Calculated density, band gap and mean nearest-neighbour distance for crystals that contain scandium

For 13 crystals that contain scandium, the density, band gap and mean nearest-neighbour distance were calculated at the PBEsol level in VASP 6.6.1. The results are tabulated below. Band gaps from PBEsol tended to fall short of measured gaps.

| crystal | structure | density (g/cm³) | band gap (eV) | mean nearest-neighbour distance (Å) |
|---|---|---|---|---|
| Sr2ScTaO6 | Pmm2 | 6.25 | 1.39 | 2.1202 |
| Sc3RhC4 | Immm | 5.23 | 0.00 | 1.8737 |
| YScAlN3 | Imm2 | 4.91 | 0.46 | 2.1533 |
| LaSc4AlN6 | C2/m | 4.96 | 0.32 | 2.1477 |
| Sc3Ta3Al2N2 | Amm2 | 8.21 | 0.00 | 2.2909 |
| ScCdCuO3 | P3m1 | 6.44 | 0.00 | 2.1610 |
| SrSc2HfO6 | R32 | 6.02 | 2.84 | 2.0359 |
| RbScS2 | R-3m | 3.43 | 1.61 | 2.7561 |
| CaSc2TiO6 | Imm2 | 3.78 | 2.80 | 1.9607 |
| ScTaP2 | P-6m2 | 7.15 | 0.00 | 2.5317 |
| ScHfSi | P6_3/mmc | 7.76 | 0.00 | 2.7482 |
| ScCuSn | half-Heusler | 6.49 | 0.00 | 2.6632 |
| La2ScAlO6 | Pm | 4.98 | 3.84 | 1.9928 |

Similar density did not mean similar band gap here: YScAlN3 and La2ScAlO6 had 4.91 g/cm³ and 4.98 g/cm³, but 0.46 eV and 3.84 eV. A higher density mostly went together with a smaller band gap.

Against the tendency, SrSc2HfO6 shows a higher density than YScAlN3 (6.02 g/cm³ vs. 4.91 g/cm³), while its band gap is larger (2.84 eV vs. 0.46 eV). Another departure from the tendency was recorded for La2ScAlO6 against RbScS2. Although La2ScAlO6 had the higher density of the two (4.98 g/cm³ versus 3.43 g/cm³), its band gap was larger than that of RbScS2 (3.84 eV versus 1.61 eV). Of the entries, 5 contain oxygen. Their mean band gap was 2.17 eV, against 0.30 eV for the others.